Mean nearest-neighbour distance, maximum zone-centre phonon frequency without LO shift and formation energy across crystals of three elements

MACE-MPA-0 calculations in MACE 0.3.16 gave the mean nearest-neighbour distance, maximum zone-centre phonon frequency without LO shift and formation energy listed here for 9 crystals of three elements. The mean atomic mass column is derived from the formula, not computed.

```
crystal,mean nearest-neighbour distance (Å),mean atomic mass (u),"max. phonon at Γ, no LO shift (cm⁻¹)",formation energy (eV/atom)
Co3CuAg2 (P3m1),2.5659,76.01,225,0.2746
Ge3Sn4Pb3 (Imm2),2.7468,131.43,180,0.1688
AlCu2Sb (Pmn2_1),2.5297,68.96,264,-0.0179
CrCoAs2 (Pmc2_1),2.3831,65.19,234,-0.2069
TaAlCo4 (F-43m),2.4664,73.94,364,-0.2535
NbNi2Ge (Pmmn),2.4770,70.73,282,-0.3514
YGa2N3 (Cmcm),2.0264,45.06,660,-0.4930
Ta2NbN3 (Ima2),2.0643,82.80,554,-1.0164
ScAgS2 (R-3m),2.6552,54.24,287,-1.1784
```

YGa2N3 tops the table in maximum zone-centre phonon frequency without LO shift with 660 cm⁻¹, while Ge3Sn4Pb3 is at the bottom with 180 cm⁻¹. Where the formation energy is higher, the maximum zone-centre phonon frequency without LO shift is usually lower. One exception is YGa2N3 compared with ScAgS2: a higher formation energy (−0.4930 eV/atom against −1.1784 eV/atom), but a higher maximum zone-centre phonon frequency without LO shift (660 cm⁻¹ against 287 cm⁻¹).